Using VASP 6.6.1 at the AM05 level, we obtain the effective hole mass and mean nearest-neighbour distance for 10 crystals that contain lithium. The table below summarizes them.

| crystal | structure | hole mass (mₑ) | mean nearest-neighbour distance (Å) |
|---|---|---|---|
| KLi2Sb | Heusler | 0.229 | 3.10 |
| Li9Sb2As | Cmcm | 0.446 | 2.61 |
| Li2Se | antifluorite | 0.583 | 2.59 |
| Li6SbAs | Amm2 | 0.445 | 2.59 |
| Li18SbAs5 | P-62m | 0.465 | 2.56 |
| RbLiSO | P3m1 | 2.571 | 2.12 |
| NaLiSO | P3m1 | 1.136 | 2.02 |
| Li4AsH | I4_1/a | 0.999 | 1.99 |
| Li7TaO6 | R3 | 1.166 | 1.93 |
| LiPN2 | I-42d | 1.215 | 1.75 |

RbLiSO shows the largest effective hole mass in the table (2.571 mₑ), while KLi2Sb shows the smallest (0.229 mₑ). A larger mean nearest-neighbour distance tends to go with a smaller effective hole mass in this table.

RbLiSO and Li4AsH depart from the trend. With a mean nearest-neighbour distance of 2.12 Å, RbLiSO exceeds Li4AsH (1.99 Å), yet the effective hole mass of RbLiSO, 2.571 mₑ, is larger than that of Li4AsH, 0.999 mₑ. If we separate the 3 crystals that contain oxygen from the rest, their mean effective hole mass is 1.624 mₑ, against 0.626 mₑ for the remainder.